We begin with a table of 9 crystals of three elements and their effective hole mass and effective electron mass. The values come from calculations with r2SCAN+rVV10, carried out in VASP. These calculations start from structures that had been relaxed with rev-vdW-DF2, not with the method used for the values themselves.

| crystal | structure | hole mass (mₑ) | electron mass (mₑ) |
|---|---|---|---|
| TiSnS4 | P-3m1 | 0.777 | 0.74 |
| ZrSnS4 | P-3m1 | 0.769 | 0.51 |
| MgGa2H8 | P-3m1 | 1.245 | 0.48 |
| HfSnS4 | P-3m1 | 0.817 | 0.46 |
| BaGeBr4 | P4/nmm | 1.073 | 0.40 |
| In2ICl | Amm2 | 0.305 | 0.26 |
| GeSnS2 | P1 | 0.399 | 0.25 |
| Ge3SnSe4 | Cc | 0.494 | 0.22 |
| PbBi2Se4 | R-3m | 0.201 | 0.15 |

The effective electron mass ranges from 0.15 mₑ for PbBi2Se4 to 0.74 mₑ for TiSnS4. If we compare the effective hole mass with the effective electron mass, we see a general tendency for a larger effective hole mass to come with a larger effective electron mass. We should not read too much into this tendency. For BaGeBr4 the effective hole mass is 1.073 mₑ and for ZrSnS4 it is 0.769 mₑ, so BaGeBr4 has the larger effective hole mass. Its effective electron mass, however, is smaller, at 0.40 mₑ against 0.51 mₑ. The 4 crystals that contain sulfur have a mean effective electron mass of 0.49 mₑ, while the others average 0.30 mₑ.